Calculations with MACE-MPA-0 in MACE gave the shear modulus, minimum optical phonon frequency, formation energy and elastic constant C44 of 8 crystals of space group P3m1 that contain copper, which are listed in the table.

| crystal | shear modulus (GPa) | min. optical phonon at Γ (cm⁻¹) | formation energy (eV/atom) | C44 (GPa) |
|---|---|---|---|---|
| In5Cu6Ag | 5.07 | 12.4 | 0.1940 | 3.23 |
| MgCuSeS | 10.59 | 57.6 | −0.6996 | 7.22 |
| Al2Ni2Cu | 55.33 | 130.0 | −0.3724 | 49.40 |
| CoNi2Cu | 75.30 | 84.9 | 0.0406 | 56.94 |
| Al3CoNiCu | 64.59 | 114.8 | −0.4871 | 57.40 |
| NiCuPt | 72.43 | 80.8 | −0.0294 | 59.45 |
| CoNiCu | 80.05 | 105.2 | 0.0563 | 67.71 |
| CuIr | 95.14 | 75.6 | 0.0879 | 71.57 |

The shear modulus was highest for CuIr, with 95.14 GPa, and lowest for In5Cu6Ag, with 5.07 GPa. Where the shear modulus was higher, the elastic constant C44 was usually higher too.

CoNi2Cu and Al3CoNiCu went against this tendency. CoNi2Cu had the higher shear modulus (75.30 GPa against 64.59 GPa), yet its elastic constant C44 (56.94 GPa) was lower than that of Al3CoNiCu (57.40 GPa). Averaged over the 5 crystals that contain nickel, the shear modulus was 69.54 GPa, against 36.93 GPa for the rest.